Calculations with PBE+D3(BJ) in VASP supply the formation energies of 13 crystals that contain gallium, which the following table sets side by side. The mean atomic mass does not come from the calculations. It follows directly from the chemical formula.

```
crystal               formation energy (eV/atom)  mean atomic mass (u)
Ga2Au (antifluorite)                     −0.2124                 112.1
GaSb3Te4Se2 (Pm)                         −0.1758                 110.3
GaAuSe2 (P-6m2)                           0.0549                 106.2
GaSb3Te2Se4 (Cm)                         −0.2488                 100.6
Ga2In2TeSe3 (R3m)                        −0.4092                  91.7
Ga2SbAs (P3m1)                           −0.1602                  84.0
AlGa3Te2Se2 (Cm)                         −0.4217                  81.2
Ga8Se7S (P3m1)                           −0.5726                  71.4
Ga8Se7S (Cm)                             −0.5751                  71.4
Ga4Se3S (Cm)                             −0.5932                  68.5
Ga8Te2SeS5 (P3m1)                        −0.5439                  65.8
GaSbN2 (P3m1)                             0.1688                  54.9
AlGaP2N4 (Pmm2)                           0.0098                  26.8
```

Between Ga4Se3S, at −0.5932 eV/atom, and GaSbN2, at 0.1688 eV/atom, lie the formation energies of all the other crystals. We find no obvious pattern linking the mean atomic mass to the formation energy across the table. Split the table in two: 4 crystals contain sulfur and average a formation energy of −0.5712 eV/atom, and the remaining ones average −0.1550 eV/atom.